## Crystals of space group Cm that contain selenium compared by volume per atom, density and band gap

Here we look at 8 crystals of space group Cm that contain selenium. For each one, the volume per atom, density and band gap were computed with PBEsol, using VASP, and the results are collected in the table.

```
crystal          volume per atom (Å³)  density (g/cm³)  band gap (eV)
Na4TiZn2SnSe6S2                24.319            3.957            0.6
Mg4Pb4SeS7                     26.867            4.749            1.3
Cu6SeS5                        16.692            5.144            0.0
Zn3Cd5Te2Se2S4                 25.546            5.280            0.2
ZnCd3Se3S                      25.793            5.404            0.6
In2Sn2Se5                      26.055            6.104            0.0
Zn3HgTe2Se2                    26.642            6.310            0.2
Ta2BiPSe4O4                    20.359            6.673            1.4
```

The largest volume per atom belongs to Mg4Pb4SeS7 (26.867 Å³), the smallest to Cu6SeS5 (16.692 Å³). It is worth checking whether volume per atom and band gap are related. In this table they show no clear connection.